Calculations with PET-OMAD-S in UPET give the transverse speed of sound, elastic constant C13 and bulk modulus for each of the 14 elemental crystals in the table.

| crystal | transverse speed of sound (km/s) | C13 (GPa) | bulk modulus (GPa) |
|---|---|---|---|
| Sn (R-3) | 1.753 | 26.93 | 39.40 |
| Rh (hcp) | 3.244 | 216.71 | 300.09 |
| Al (hcp) | 2.675 | 53.21 | 78.08 |
| Si (R-3) | 3.963 | 37.38 | 82.41 |
| Mg (hcp) | 3.303 | 18.91 | 35.49 |
| Sb (R-3m) | 1.921 | 23.49 | 38.48 |
| P (R-3m) | 4.698 | 23.84 | 70.86 |
| Ti (hcp) | 3.167 | 69.03 | 108.76 |
| Sr (hcp) | 1.489 | 4.10 | 11.73 |
| Pd (hcp) | 1.682 | 141.05 | 195.70 |
| C (I4/mmm) | 11.141 | 49.11 | 394.75 |
| Ge (I4/mmm) | 2.392 | 35.46 | 57.38 |
| Ge (R-3) | 2.493 | 33.79 | 58.43 |
| Ag (hcp) | 1.948 | 80.69 | 114.75 |

There is a general trend in the table. When the elastic constant C13 is higher, the bulk modulus is in most cases higher as well. An exception can be seen in Ag and C. With an elastic constant C13 of 80.69 GPa against 49.11 GPa, Ag has the higher elastic constant C13, and still its bulk modulus is lower: 114.75 GPa against 394.75 GPa for C. Of the crystals in the table, C has the highest bulk modulus (394.75 GPa) and Sr has the lowest bulk modulus (11.73 GPa).